## Crystals of space group R-3 compared by volume per atom, density and band gap

The table below lists the volume per atom, density and band gap of 9 crystals of space group R-3, calculated with vdW-DF-cx in SIESTA. The mean atomic mass listed in the table follows from the formula of each crystal and does not depend on the calculations.

```
crystal,volume per atom (Å³),density (g/cm³),mean atomic mass (u),band gap (eV)
ScCu3Se3,18.4,6.082,67.50,1.0
MgTiO3,10.4,3.835,24.03,3.6
SiSn3O8,10.5,6.774,42.68,0.8
La2ScAlO6,12.0,6.168,44.58,4.3
ZrHf2S6,21.5,5.494,71.17,0.7
PTe3H,22.6,6.087,82.96,0.0
LiAsF6,12.0,3.377,24.48,4.5
LaI3,46.2,4.665,129.90,2.7
LiTaO3,11.2,7.016,47.18,4.4
```

The volume per atom is largest for LaI3, where it reaches 46.2 Å³, and smallest for MgTiO3, where it comes to 10.4 Å³. The table suggests that the mean atomic mass generally follows the volume per atom: crystals whose volume per atom is larger mostly have a mean atomic mass that is higher too.

Looking closely, LiAsF6 and LiTaO3 do not fit the pattern. The volume per atom is 12.0 Å³ for LiAsF6 and 11.2 Å³ for LiTaO3, while the mean atomic mass is 24.48 u for LiAsF6 and 47.18 u for LiTaO3, so the mean atomic mass of LiAsF6 is lower. If we separate out the 4 crystals that contain oxygen, their mean volume per atom comes to 11.0 Å³, compared with 24.1 Å³ for the others.